This page collects 13 crystals of two elements together with their maximum zone-centre phonon frequency without LO shift, minimum optical phonon frequency and volume per atom, which we calculated with PBE using VASP 6.6.1.

| crystal | max. phonon at Γ, no LO shift (cm⁻¹) | min. optical phonon at Γ (cm⁻¹) | volume per atom (Å³) |
|---|---|---|---|
| WMo2 (Fmmm) | 232.25 | 127.35 | 15.941 |
| NaBi (P4/mmm) | 154.09 | 98.28 | 29.079 |
| SiO2 (rutile) | 905.26 | 222.99 | 8.046 |
| SrO2 (I4/mmm) | 890.83 | -37.47 | 14.513 |
| PdP2 (C2/c) | 443.16 | 115.43 | 17.099 |
| ScAl3 (Cu3Au type) | 328.54 | 230.01 | 17.307 |
| ZnCd3 (Cu3Au type) | 120.62 | 53.48 | 21.030 |
| VB2 (P6/mmm) | 921.68 | 469.14 | 7.849 |
| SnO2 (Pbcn) | 686.73 | 134.24 | 12.372 |
| Mn3Ga (Pm-3n) | 299.82 | 119.69 | 11.539 |
| Zn2Pt (antifluorite) | 159.10 | 157.75 | 17.794 |
| Al3Co (R-3m) | 366.44 | 109.76 | 14.380 |
| HgF2 (fluorite) | 224.87 | 171.59 | 15.040 |

The largest volume per atom in the table belongs to NaBi (29.079 Å³), and the smallest to VB2 (7.849 Å³). Sorting the table by volume per atom shows the maximum zone-centre phonon frequency without LO shift mostly falling, so crystals with a larger volume per atom usually have a lower maximum zone-centre phonon frequency without LO shift. SrO2 and Mn3Ga break the pattern: SrO2 has the larger volume per atom of the two (14.513 Å³ versus 11.539 Å³), and still its maximum zone-centre phonon frequency without LO shift (890.83 cm⁻¹) is higher than that of Mn3Ga (299.82 cm⁻¹). Likewise, ScAl3 has a larger volume per atom than HgF2, with 17.307 Å³ against 15.040 Å³, and still its maximum zone-centre phonon frequency without LO shift of 328.54 cm⁻¹ is higher than the 224.87 cm⁻¹ found for HgF2. If we separate out the 3 crystals that contain oxygen, their mean volume per atom is 11.644 Å³, against 16.706 Å³ for the remainder of the table.

The phonon frequencies below follow the usual convention of writing imaginary values as negative ones, which means that a structure with a negative entry is not stable in this form.